### Calculated electron affinity, ionisation energy and minimum direct gap for films that contain gallium

For 8 films that contain gallium the table gives electron affinity, ionisation energy and minimum direct gap, each value calculated at the PBEsol level with VASP.

| crystal | crystal structure | film | electron affinity (eV) | ionisation energy (eV) | minimum direct gap (eV) |
|---|---|---|---|---|---|
| AlGaB2N4(11-20) | P3m1 | 5.7 Å | 3.069 | 5.1 | 2.07 |
| AlGa2Sb2P(11-20) | P3m1 | 4.2 Å | 3.807 | 5.2 | 1.51 |
| GaN(11-20) | R-3m | 9.4 Å | 3.831 | 4.4 | 0.55 |
| ScGaO3(11-20) | R3c | 7.7 Å | 3.880 | 6.7 | 2.86 |
| Ga2In3As2P3(010) | Imm2 | 8.2 Å | 4.088 | 4.9 | 0.91 |
| Ga10Hg5Se6S4(010) | – | 9 Å, S at the surface | 4.188 | 5.1 | 0.95 |
| GaAlAs2(11-20) | R3m | 18.0 Å | 4.315 | 5.1 | 1.05 |
| AlGa2In2As5(11-20) | R3m | 6.2 Å | 4.782 | 5.1 | 0.54 |

If you run down the column, ScGaO3(11-20) has the largest minimum direct gap at 2.86 eV, and AlGa2In2As5(11-20) has the smallest at 0.54 eV. The ionisation energy and the minimum direct gap go the same way on the whole, in that the higher the one, the larger the other, as a rule rather than without fail.

The tendency does not hold for every pair. AlGa2In2As5(11-20) has the higher ionisation energy (5.1 eV against 4.9 eV for Ga2In3As2P3(010)), yet its minimum direct gap of 0.54 eV is smaller than that of Ga2In3As2P3(010), at 0.91 eV. Averaged over the 3 crystals that contain arsenic, the minimum direct gap is 0.83 eV. For the remaining ones it is 1.59 eV.